## Table of Debye temperature and Poisson's ratio for crystals of four elements

We calculated the Debye temperature and Poisson's ratio of 18 crystals of four elements with PET-MAD-S 1.6+D3(BJ), using UPET, and list them in the following table.

```
crystal      structure  elastic Debye temperature (K)  Poisson's ratio
Sc3Al2InN6          Cm                         740.93            0.232
LuScInN3          Imm2                         552.27            0.220
Ba2TiPbO6        Fm-3m                         484.59            0.240
LiTiAlPd         F-43m                         470.61            0.268
ZrHf3Si4S4        I4mm                         459.84            0.224
TaVCdO6            P-1                         401.21            0.304
AlGaInP3          P3m1                         387.43            0.271
Al2In2SbP3        Amm2                         314.43            0.293
Hf3SiGe2N8          Pm                         306.45            0.400
Cd2SiGeAs4         I-4                         277.86            0.291
ScAlGa2Se6          R3                         250.19            0.363
AlIn3Sb2P2          C2                         248.60            0.303
Zn2Cd4TeS5          C2                         228.73            0.357
Zn2Cd3HgSe6       P3m1                         191.67            0.352
MgZnCd2Te4         I-4                         178.90            0.335
CsRbSnCl6        F-43m                         169.78            0.255
MgZnCd4Te6          Cm                         165.64            0.348
Mg2Cd3HgTe6         C2                         148.91            0.368
```

Crystals with a higher Poisson's ratio tend to have a lower Debye temperature. Hf3SiGe2N8 runs against this trend: its Poisson's ratio is higher than that of CsRbSnCl6 (0.400 against 0.255), yet its Debye temperature is higher (306.45 K against 169.78 K). A mean Poisson's ratio of 0.352 holds for the 4 crystals that contain tellurium, compared with 0.287 for the remaining ones. The highest Poisson's ratio in the table belongs to Hf3SiGe2N8 (0.400), the lowest Poisson's ratio to LuScInN3 (0.220). These results do not establish that every crystal listed can be made. Some exist only as computed structures.